## Table: elastic constant C33, Young's modulus and Debye temperature of crystals that contain barium

This table covers 7 crystals that contain barium. It shows elastic constant C33, Young's modulus and Debye temperature. These were computed with PET-OMat-S, using UPET.

```
crystal,C33 (GPa),Young's modulus (GPa),elastic Debye temperature (K)
Ba2LaVO6 (I4/m),233.10,100,332.1
Ba2TiSnO6 (P4mm),165.68,203,492.7
BaGa4Cu3 (P4/mmm),83.84,58,228.4
BaGa4Ag3 (P4/mmm),83.60,39,172.9
BaGa4Au3 (P4/mmm),80.19,49,164.6
BaPd2Sb2 (P4/mmm),74.03,65,203.5
BaSc2Zr (P-6m2),61.75,31,172.8
```

Debye temperature and Young's modulus tend to go together. Where the Debye temperature is higher, the Young's modulus is usually higher too. BaGa4Cu3 and BaPd2Sb2 are one exception. The Debye temperature of BaGa4Cu3 is higher (228.4 K against 203.5 K). But its Young's modulus is lower (58 GPa against 65 GPa).

The highest Debye temperature in the table belongs to Ba2TiSnO6. The lowest belongs to BaGa4Au3. Split the table in two. The 3 crystals that contain gallium have a mean Debye temperature of 188.6 K. The rest have a mean of 300.3 K. Consider BaGa4Cu3 228.4 K, BaGa4Ag3 172.9 K, BaGa4Au3 164.6 K. Here the Debye temperature decreases with each step down the group.